This table holds calculated density and elastic constant C12 for 15 crystals that contain silicon. The method is PET-OMat-S, and the program is UPET 0.3.1.

```
crystal	density (g/cm³)	C12 (GPa)
Si6SnC7 (I-4m2)	3.93	21.2
Si2Ge3Pb (P3m1)	5.26	28.4
YMg3Si2 (P6/mmm)	2.92	34.9
ScSi3 (Cu3Au type)	3.45	62.2
Y2MgSiS6 (P-6m2)	3.04	63.2
YTi2Si2 (P-3m1)	3.83	71.7
FeSi2 (P4/mmm)	4.95	79.0
Hf4TiSi2GeO16 (P-4m2)	6.88	81.1
ZrSi3Ge2N8 (R-3m)	5.13	97.8
Hf2CoNi3Si4 (P-4m2)	8.67	120.5
Mn6SiGe (P4/mmm)	7.46	131.6
Cr6SiSnB (P-6)	7.05	137.0
VSiGe (I4mm)	6.05	151.3
RuWSi (P-62m)	12.24	174.9
Rh6SiGe (P4/mmm)	10.72	178.1
```

A higher density tends to go with a higher elastic constant C12. Against this tendency, the density of Si2Ge3Pb exceeds that of YTi2Si2 (5.26 g/cm³ against 3.83 g/cm³), while its elastic constant C12 is lower: 28.4 GPa against 71.7 GPa.